Computed values of lattice parameter a and density in crystals of space group P4/nmm that contain nitrogen

The workflow computed lattice parameter a and density for 7 crystals of space group P4/nmm that contain nitrogen. It used CHGNet 0.3.0 as the method and the chgnet package as the program. The results are collected in the following table.

| crystal | a (Å) | density (g/cm³) |
|---|---|---|
| ZrPbN2 | 4.0190 | 8.0 |
| HfPbN2 | 3.9890 | 10.2 |
| TiPbN2 | 3.8820 | 8.0 |
| LaNiBN | 3.6972 | 7.1 |
| ScAlN2 | 3.0987 | 4.1 |
| NbCrN | 3.0705 | 7.7 |
| TiAlN2 | 2.9538 | 4.7 |

For ZrPbN2, the lattice parameter a is 4.0190 Å. No other crystal in the table reaches this value. At the other end, TiAlN2 has the smallest lattice parameter a, 2.9538 Å. As a rule, the lattice parameter a is larger in crystals whose density is higher. The tendency does not hold for every pair. For HfPbN2, the density is higher than for ZrPbN2 (10.2 g/cm³ and 8.0 g/cm³), but the lattice parameter a is smaller (3.9890 Å and 4.0190 Å). Going down the group in the series TiPbN2 3.8820 Å, ZrPbN2 4.0190 Å, HfPbN2 3.9890 Å, the lattice parameter a goes up at some steps and down at others. The 3 crystals that contain lead have a mean lattice parameter a of 3.9633 Å. The other crystals have a mean lattice parameter a of 3.2050 Å.